Using VASP with PBEsol, I obtained the Drude plasma energy, lattice parameter a and elastic constant C11 of 14 crystals of space group F-43m, listed in the table below.

| crystal | Drude plasma energy (eV) | a (Å) | C11 (GPa) |
|---|---|---|---|
| TiCu4Ir | 3.195 | 6.66 | 324.7 |
| AlNiRhRu | 4.200 | 5.87 | 275.9 |
| AlCu2Ru | 4.753 | 5.84 | 214.8 |
| TiAlIrW | 4.911 | 6.15 | 298.8 |
| InCu4Pd | 5.122 | 6.84 | 198.1 |
| TiAlRuW | 5.342 | 6.18 | 260.3 |
| Li2PdSb | 6.045 | 6.29 | 92.5 |
| Li2InRh | 6.127 | 6.22 | 94.7 |
| Li2GaRh | 6.548 | 5.91 | 115.7 |
| InCu4Ag | 7.017 | 6.93 | 172.0 |
| Li2AlPd | 7.427 | 6.04 | 96.9 |
| Li2GaPt | 7.432 | 5.99 | 111.9 |
| Li2GaAu | 7.750 | 6.14 | 86.2 |
| AlNiCu2 | 7.887 | 5.70 | 171.1 |

Crystals with a higher elastic constant C11 tend to have a lower Drude plasma energy, although the trend is not without exceptions. The tendency does not hold for AlNiCu2 and Li2PdSb. The elastic constant C11 of AlNiCu2 is higher (171.1 GPa, against 92.5 GPa for Li2PdSb). Its Drude plasma energy is higher (7.887 eV, against 6.045 eV). In this set, the Drude plasma energy is highest for AlNiCu2 and lowest for TiCu4Ir.